We ran PET-OMat-S calculations in UPET for 11 crystals of three elements. The table shows the resulting longitudinal speed of sound, bulk modulus, Debye temperature and shear modulus.

| crystal | structure | longitudinal speed of sound (km/s) | bulk modulus (GPa) | elastic Debye temperature (K) | shear modulus (GPa) |
|---|---|---|---|---|---|
| V2SiN | P4/mmm | 7.372 | 183.8 | 537.23 | 67.79 |
| Co3Ni2Cu3 | Pmm2 | 5.514 | 179.4 | 419.14 | 71.08 |
| AlCuAg | I4mm | 4.420 | 107.3 | 270.13 | 28.99 |
| Co2CuAg3 | P2/m | 3.963 | 111.1 | 237.91 | 28.56 |
| Nb4CN3 | Pm-3m | 7.331 | 275.2 | 563.24 | 112.87 |
| GaCd3C | Pm-3m | 3.152 | 53.6 | 153.68 | 10.56 |
| Mn2AsP | P2_1/c | 6.431 | 156.4 | 521.82 | 94.75 |
| HfVN2 | Imm2 | 6.987 | 266.0 | 629.55 | 178.98 |
| Cu2RhIr | P3m1 | 4.947 | 201.0 | 368.44 | 90.67 |
| Fe3CoB4 | Pc | 7.803 | 252.6 | 720.86 | 132.65 |
| AlCuPd2 | I4/mmm | 5.063 | 157.6 | 344.55 | 55.57 |

Crystals with a higher Debye temperature mostly have a higher longitudinal speed of sound as well. The trend fails for HfVN2 and V2SiN. HfVN2 has the higher Debye temperature of the two, 629.55 K against 537.23 K. Still, its longitudinal speed of sound is lower, at 6.987 km/s against 7.372 km/s.